### Point defects in crystals that contain germanium: calculated defect formation energy, outward shift of the neighbours and maximum shift of a host atom

Using MACE 0.3.16 with MACE-MPA-0, defect formation energy, outward shift of the neighbours and maximum shift of a host atom were calculated for 13 point defects in crystals that contain germanium. The table gives the results.

```
crystal	crystal structure	defect	defect formation energy (eV)	mean outward shift of neighbours (Å)	max. shift of a host atom (Å)
TlGeI3	Cmcm	Ge-on-I antisite (site 2 of 2), cell of 30 atoms	2.597	-0.220	0.7
SiGe4	R-3m	Ge vacancy (site 2 of 4), cell of 29 atoms	1.885	-0.341	0.4
Si5Ge	Cm	Si vacancy (site 4 of 10), cell of 35 atoms	2.204	-0.279	0.4
CuIrGeS4	Imma	Ge vacancy, cell of 27 atoms	2.484	-0.057	0.2
SiGe6	R-3m	Ge vacancy (site 5 of 6), cell of 55 atoms	2.003	-0.579	2.0
TiSi2GeO8	Immm	Ti-on-Si antisite, cell of 36 atoms	-0.833	0.120	0.2
WSiGe	Cmmm	Ge vacancy, cell of 35 atoms	0.975	-0.052	0.2
Si3GeO8	Immm	O vacancy (site 2 of 3), cell of 35 atoms	6.830	0.157	0.2
GeSn2Te2Se	P3m1	Sn-on-Se antisite, cell of 24 atoms	1.244	0.006	0.1
NbMoGe4	Pmc2_1	Nb vacancy, cell of 23 atoms	2.541	-0.046	0.2
Cr2SiGeSe6	–	Ge-on-Cr antisite, sheet, cell of 30 atoms	0.882	0.189	0.2
MgGeP2	I-42d	Mg vacancy, cell of 31 atoms	2.278	-0.217	0.2
Si3Ge2C5	P3m1	C-on-Ge antisite (site 1 of 2), cell of 40 atoms	2.597	-0.254	0.3
```

In general, the maximum shift of a host atom falls as the outward shift of the neighbours rises, with a few departures. The Ge-on-Cr antisite in Cr2SiGeSe6 and the Sn-on-Se antisite in GeSn2Te2Se go against this: the Ge-on-Cr antisite in Cr2SiGeSe6 has the larger outward shift of the neighbours (0.189 Å against 0.006 Å), yet its maximum shift of a host atom is larger, 0.2 Å against 0.1 Å.